**A data brief on crystals of four elements: shear modulus, density of states near the Fermi level and Poisson's ratio**

The shear modulus, density of states near the Fermi level and Poisson's ratio shown for the following 7 crystals of four elements were obtained by calculation, with r2SCAN as the method and the unnamed code as the code.

\begin{tabular}{lrrrr}
\hline
crystal & structure & shear modulus (GPa) & DOS within 0.2 eV of the Fermi level (states/eV per atom) & Poisson's ratio \\
\hline
ZrHfCN & P4/mmm & 195.8 & 0.22 & 0.1963 \\
HfTi2NbN4 & P-6m2 & 160.1 & 0.41 & 0.2680 \\
TaVMoP3 & P3m1 & 133.9 & 0.40 & 0.2314 \\
LuYB4C4 & P4/m & 130.1 & 0.17 & 0.2183 \\
TaRuWMo & F-43m & 124.6 & 0.69 & 0.3083 \\
Al5RhWMo & P4/mmm & 72.6 & 0.68 & 0.3144 \\
Ba2AlOsS6 & Fm-3m & 35.9 & 0.75 & 0.3117 \\
\hline
\end{tabular}

- Among these crystals, Al5RhWMo has the highest Poisson's ratio (0.3144) and ZrHfCN the lowest (0.1963).
- In most cases, a crystal whose Poisson's ratio is higher also has a higher density of states near the Fermi level.
- The trend does not hold for LuYB4C4 and ZrHfCN. Although LuYB4C4 has a higher Poisson's ratio (0.2183 versus 0.1963), its density of states near the Fermi level is lower, at 0.17 states/eV per atom compared with 0.22 states/eV per atom.